The density, formation energy and volume per atom given here for 6 crystals of space group P4/nmm are results of LDA calculations carried out with CP2K 2026.2. It should be kept in mind that volumes calculated with LDA are usually slightly below measured values. The densities are therefore slightly too high.

```
crystal  density (g/cm³)  formation energy (eV/atom)  volume per atom (Å³)
LaIO                6.23                      −3.140                 25.05
ZrSiS               5.17                      −1.451                 16.21
CuSe                6.61                      −0.077                 17.91
GaSb                7.06                       0.176                 22.51
Sb2Te               7.20                       0.185                 28.54
BSb                 6.31                       0.932                 17.43
```

The density ranges from 5.17 g/cm³ for ZrSiS to 7.20 g/cm³ for Sb2Te. A tendency is seen for the volume per atom to be larger in crystals whose density is higher. This does not hold for CuSe and LaIO. The density of CuSe is higher, 6.61 g/cm³ against 6.23 g/cm³, while its volume per atom is smaller, 17.91 Å³ against 25.05 Å³. Density is determined by two quantities: the mean atomic mass and the volume per atom. It is their quotient, which is converted from u/Å³ to g/cm³ by multiplication with 1.6605. For LaIO and BSb, the density is almost the same (6.23 g/cm³, 6.31 g/cm³), whereas the volume per atom is clearly different (25.05 Å³, 17.43 Å³). Crystals that contain antimony, 3 in number, have a mean density of 6.86 g/cm³. For the others the mean is 6.00 g/cm³.